### Crystals that contain gadolinium: mean nearest-neighbour distance, elastic constant C12 and transverse speed of sound

Each of the 7 crystals that contain gadolinium below appears with its mean nearest-neighbour distance, elastic constant C12 and transverse speed of sound. The values come from calculations with PET-OMat-S in UPET.

| crystal | mean nearest-neighbour distance (Å) | C12 (GPa) | transverse speed of sound (km/s) |
|---|---|---|---|
| GdFe2Ge2 (I4/mmm) | 2.508 | 57.41 | 2.502 |
| GdZn (CsCl type) | 3.127 | 38.28 | 1.955 |
| Li2GdIn (Heusler) | 2.996 | 24.46 | 2.330 |
| GdCrGe3 (P6_3/mmc) | 2.605 | 79.61 | 2.411 |
| GdCo3Ni2 (P6/mmm) | 2.505 | 105.96 | 2.538 |
| GdYBi2 (R-3m) | 3.182 | 30.05 | 1.732 |
| GdYPt2Sn2 (R3m) | 2.879 | 74.73 | 1.348 |

GdCo3Ni2 has the smallest mean nearest-neighbour distance of the set and GdYBi2 the largest, with 2.505 Å and 3.182 Å. On the whole, the mean nearest-neighbour distance falls as the elastic constant C12 rises: where the elastic constant C12 is higher, the mean nearest-neighbour distance is mostly smaller. One exception involves GdZn and Li2GdIn. Although GdZn has the higher elastic constant C12, with 38.28 GPa against 24.46 GPa, its mean nearest-neighbour distance of 3.127 Å is larger than that of Li2GdIn, 2.996 Å.